### Volume per atom and minimum optical phonon frequency: values for crystals that contain arsenic

This table collects calculated volume per atom and minimum optical phonon frequency for 10 crystals that contain arsenic. All values come from SevenNet-l3i5 calculations carried out in SevenNet 0.13.0.

```
crystal      structure  volume per atom (Å³)  min. optical phonon at Γ (cm⁻¹)
AlBSbAs            R3m                21.151                             87.0
Co2AsP          Pmn2_1                12.400                            124.1
In3AgAs2Se2      P-4m2                29.340                             32.4
Nb6AsP5           Imm2                16.441                            105.0
Mn3FeAs4            Pm                14.115                            107.1
GaBAs2             R3m                18.549                             79.5
Nb3V3As2           R32                15.428                            126.5
AlGa4Sb2As3         Cm                26.021                             55.1
Co8Sb3As          P4mm                13.903                            -38.0
FePtAs           P-62m                14.473                            -63.9
```

The minimum optical phonon frequency is highest for Nb3V3As2 and lowest for FePtAs, the two values being 126.5 cm⁻¹ and -63.9 cm⁻¹. Within this set, knowing the minimum optical phonon frequency of a crystal says little about its volume per atom. In the table of phonon frequencies, a negative value denotes an imaginary frequency, which indicates that the structure is not stable in this form.